Crystals that contain selenium: formation energy and volume per atom

Here we look at 13 crystals that contain selenium. For each one, the formation energy and volume per atom were calculated with PBE, using GPAW.

```
crystal       structure  formation energy (eV/atom)  volume per atom (Å³)
GaHgSe2           I-42m                      -0.258                 25.78
MnHgSeS            P3m1                      -0.296                 26.36
Cd2TeSe          P4/mmm                      -0.348                 26.06
TaNb3Ge2Se2          C2                      -0.474                 17.78
Pb3Se2S            Immm                      -0.552                 28.94
Ta2Se8I            I422                      -0.555                 28.14
RbK3Te4Se          Ima2                      -0.603                 43.41
Zn4SeS3              Cm                      -0.789                 20.93
Mg2PbSe3          P-3m1                      -0.980                 23.80
Cs2Se            P2_1/c                      -1.066                 46.51
Ba2TaAlSe6       P4/mmm                      -1.156                 26.89
Ba2Hf2Te3Se3      P-6m2                      -1.349                 32.23
Mg6SeS5            P3m1                      -1.403                 23.67
```

Sorting the table by formation energy does not put the volume per atom into any recognisable order.

As a rule, PBE gives volumes a little above the measured ones, and therefore densities a little below them.